Below are substitution energy, distance to the site's neighbours and change in volume per atom of 12 indium-doped crystals that contain aluminium. The values come from SevenNet-0 calculations run in SevenNet.

<table>
<tr><th>crystal</th><th>crystal structure</th><th>defect</th><th>substitution energy (eV)</th><th>mean distance to neighbours (Å)</th><th>change in volume (%)</th></tr>
<tr><td>CdAl2O4</td><td>spinel</td><td>In-doped, cell of 28 atoms</td><td>0.2</td><td>2.1033</td><td>0.1</td></tr>
<tr><td>Mg2Al3GaO8</td><td>C2/m</td><td>In-doped, cell of 28 atoms</td><td>5.4</td><td>2.1641</td><td>5.3</td></tr>
<tr><td>Al3Ga4As5P2</td><td>R3m</td><td>In-doped, cell of 42 atoms</td><td>0.4</td><td>2.6110</td><td>1.0</td></tr>
<tr><td>AlGa2As3</td><td>P6_3mc</td><td>In-doped, cell of 36 atoms</td><td>0.3</td><td>2.6257</td><td>1.2</td></tr>
<tr><td>LaAl3Au</td><td>I4mm</td><td>In-doped, cell of 25 atoms</td><td>0.4</td><td>2.7725</td><td>1.4</td></tr>
<tr><td>Al9Co7</td><td>Pm-3m</td><td>In-doped, cell of 32 atoms</td><td>1.5</td><td>2.7749</td><td>1.9</td></tr>
<tr><td>Sr2AlGa3Au4</td><td>C222</td><td>In-doped, cell of 30 atoms</td><td>1.0</td><td>2.8993</td><td>1.9</td></tr>
<tr><td>Hf8Al3Ge</td><td>P422</td><td>In-doped, cell of 24 atoms</td><td>1.1</td><td>2.9076</td><td>1.5</td></tr>
<tr><td>TiAl</td><td>P4/mmm</td><td>In-doped, cell of 32 atoms</td><td>0.6</td><td>2.9236</td><td>1.3</td></tr>
<tr><td>Y2Al3SiSn</td><td>Cm</td><td>In-doped, cell of 28 atoms</td><td>0.3</td><td>2.9598</td><td>−0.2</td></tr>
<tr><td>Al3Ga2</td><td>C2/m</td><td>In-doped, cell of 30 atoms</td><td>0.4</td><td>3.0171</td><td>2.0</td></tr>
<tr><td>Zr2AlN</td><td>P6_3/mmc</td><td>In-doped, cell of 32 atoms</td><td>0.0</td><td>3.1707</td><td>0.7</td></tr>
</table>

Change in volume per atom is largest for In-doped Mg2Al3GaO8, at 5.3 %, and smallest for In-doped Y2Al3SiSn, at −0.2 %. A higher substitution energy generally goes with a larger change in volume per atom, though not in every case. In-doped Hf8Al3Ge and In-doped Al3Ga2 break the pattern. Substitution energy: 1.1 eV for In-doped Hf8Al3Ge, 0.4 eV for In-doped Al3Ga2. Change in volume per atom: 1.5 % for In-doped Hf8Al3Ge, 2.0 % for In-doped Al3Ga2, so the change in volume per atom of In-doped Hf8Al3Ge is smaller. For the 5 crystals that contain gallium, the mean change in volume per atom comes to 2.3 %. The other crystals give 1.0 %.